Here are formation energy, volume per atom and net spin moment per atom outside the frozen 4f shells for 11 crystals of four elements. None of these are measured. They were calculated with PBE in VASP. Unlike the other columns, the mean atomic mass is not computed. The formula gives it.

```
crystal        structure  formation energy (eV/atom)  mean atomic mass (u)  volume per atom (Å³)  net moment per atom, without frozen 4f (μB)
Nd2Fe12As4P3         P-6                      -0.466                  64.3                  13.3                                         0.12
PrFe4Cu5Ge4       I4/mcm                      -0.163                  69.5                  14.3                                         0.00
DyFeB3C             Pbam                      -0.430                  43.8                   9.3                                         0.00
Tm3Co2Ni2C7         Cmcm                       0.180                  59.0                   9.9                                         0.00
Ho2Co4Cu2P5       I4/mmm                      -0.780                  65.2                  13.9                                         0.00
Pr2Mn2OsB5            C2                      -0.382                  63.6                  13.5                                         0.09
Er2Mn2Cr2Ge5        C2/c                      -0.298                  82.9                  16.6                                         0.00
LaPr2Mn5Ge          Imma                       0.179                  85.3                  21.4                                         1.78
Pr2Ho2Co2As5       P-3m1                      -1.089                 100.4                  22.2                                         0.01
PrFe2Co2Ge2         Pnnm                      -0.298                  73.7                  15.3                                         0.99
Ca3Er2Ni17Ge8       Amm2                      -0.464                  67.8                  14.9                                         0.00
```

Tm3Co2Ni2C7 has the highest formation energy, at 0.180 eV/atom. Pr2Ho2Co2As5 has the lowest, at -1.089 eV/atom. Sorting by formation energy gives no clear order in net spin moment per atom outside the frozen 4f shells. The two look unrelated in this set. The volumes here come from PBE. They are usually slightly too large, so the densities are slightly too low. A caveat: calculations of this kind cannot tell us if every crystal here can be made. Some are known only on paper.